Films that contain oxygen: ionisation energy, band gap and electron affinity

Below are the calculated ionisation energy, band gap and electron affinity of 9 films that contain oxygen. The calculations used PBEsol as implemented in SIESTA. The geometries of the crystals come from an earlier relaxation with LDA.

| crystal | crystal structure | film | ionisation energy (eV) | band gap (eV) | electron affinity (eV) |
|---|---|---|---|---|---|
| TiO2(110) | P4_2/mnm | 12.9 Å | 7.25 | 2.04 | 5.20 |
| TaNbO5(100) | Pmn2_1 | 7.6 Å | 6.25 | 2.27 | 3.99 |
| LiNbO3(11-20) | R3c | 10.1 Å | 6.89 | 3.05 | 3.84 |
| Al2O3(001) | C2/m | 21.7 Å | 6.68 | 3.00 | 3.67 |
| ZrSiO4(110) | I4_1/amd | 7.0 Å | 7.66 | 4.24 | 3.42 |
| YTaO4(010) | P2/c | 10.7 Å | 7.44 | 4.20 | 3.25 |
| MgSiO3(001) | Pnma | 9.5 Å | 6.69 | 3.56 | 3.14 |
| LaYSc2O6(010) | Cm | 3.4 Å | 4.94 | 3.08 | 1.86 |
| LaTaO4(001) | P2_1/c | 3.8 Å | 5.83 | 4.27 | 1.55 |

In band gap, the table spans from TiO2(110), at 2.04 eV, up to LaTaO4(001), at 4.27 eV. On the whole, electron affinity and band gap move in opposite directions here: where the electron affinity is larger, the band gap is mostly smaller. The comparison of ZrSiO4(110) with LaYSc2O6(010) runs against the tendency: the electron affinity of ZrSiO4(110) is larger (3.42 eV against 1.86 eV), whereas its band gap is larger (4.24 eV against 3.08 eV).